Crystals of space group Amm2: Young's modulus, bulk modulus and density

For this exercise I calculated the Young's modulus, bulk modulus and density of 12 crystals of space group Amm2 with GFN1-xTB, running tblite, and collected the results in the table below.

```
crystal      Young's modulus (GPa)  bulk modulus (GPa)  density (g/cm³)
RhRu11                      332.59               211.9            11.93
B4AsP3                      313.17               159.8             3.58
Si3PbC4                     267.43               176.5             5.63
TiSi3C4                     244.94               183.0             3.30
Si5SnC2                     102.25               114.8             3.55
Si7Sn                       101.78                80.0             2.85
AlGa3SbP3                    85.96                67.4             4.01
Al4SbP3                      83.92                71.5             3.03
Al12SbAsP10                  82.27                57.5             2.65
Ga4SbAsP2                    79.74                62.5             4.59
GaIn3AsN3                    66.11                72.9             6.09
Si8GeSn6C                    48.22                79.5             4.55
```

The Young's modulus ranges from 48.22 GPa for Si8GeSn6C up to 332.59 GPa for RhRu11. I see a tendency for Young's modulus and bulk modulus to go up together, with some exceptions. Compare AlGa3SbP3 with Si8GeSn6C: with Young's modulus values of 85.96 GPa and 48.22 GPa, the Young's modulus of AlGa3SbP3 is higher. Its bulk modulus, however, is lower, at 67.4 GPa against 79.5 GPa. Another pair that breaks the pattern is B4AsP3 and TiSi3C4. Of the two, B4AsP3 has the higher Young's modulus (313.17 GPa against 244.94 GPa), but its bulk modulus of 159.8 GPa is lower than the 183.0 GPa found for TiSi3C4. If I take only the 4 crystals that contain antimony, the mean Young's modulus is 82.97 GPa. Without them it is 184.56 GPa.